The table below gives the effective electron mass, volume per atom and effective hole mass of 16 crystals that contain silicon. All values were calculated with r2SCAN in VASP 6.6.1.

| crystal | structure | electron mass (mₑ) | volume per atom (Å³) | hole mass (mₑ) |
|---|---|---|---|---|
| HfSiO4 | P321 | 0.66 | 20.0 | 1.5 |
| Si3SnC4 | P-43m | 0.50 | 11.6 | 0.6 |
| Zr3Si5C8 | P-4 | 0.50 | 12.4 | 0.8 |
| Ca2SiSnP4 | I-4 | 0.63 | 24.1 | 0.5 |
| Ca2SiO4 | I4/mmm | 0.62 | 10.6 | 1.1 |
| Be2SiSnSb2As2 | P1 | 0.28 | 23.4 | 0.2 |
| Zr2SiGeO8 | C2/m | 0.47 | 10.7 | 1.8 |
| Si2Ge2Sn | Cm | 0.26 | 23.8 | 0.1 |
| Si11Ge5 | Pm | 0.27 | 20.9 | 0.2 |
| MgSiO3 | R3c | 0.44 | 8.4 | 1.8 |
| SiGe | P-6m2 | 0.32 | 21.3 | 0.2 |
| Cu2SiSe3 | Cc | 0.12 | 20.7 | 0.3 |
| Si3Ge | P3m1 | 0.28 | 20.7 | 0.2 |
| HfSi3C4 | Amm2 | 0.41 | 11.7 | 1.4 |
| SiGeSn2O8 | Pmmn | 0.26 | 10.3 | 1.4 |
| HfTi2SiO8 | Immm | 1.24 | 10.2 | 1.7 |

Crystals with a larger volume per atom mostly have a smaller effective hole mass. Compare Ca2SiSnP4 with Si11Ge5. The volume per atom of Ca2SiSnP4 is larger (24.1 Å³ against 20.9 Å³), while its effective hole mass is larger (0.5 mₑ against 0.2 mₑ), contrary to the tendency. HfSiO4 and Si3SnC4 form a further exception. Of the two, HfSiO4 has the larger volume per atom, 20.0 Å³ versus 11.6 Å³ for Si3SnC4. Its effective hole mass, however, is larger: 1.5 mₑ for HfSiO4 and 0.6 mₑ for Si3SnC4. No crystal in the table exceeds the volume per atom of Ca2SiSnP4, which is 24.1 Å³, and none falls below that of MgSiO3, which is 8.4 Å³. These calculations say nothing about whether all of the crystals can be made, and several of them exist only on paper.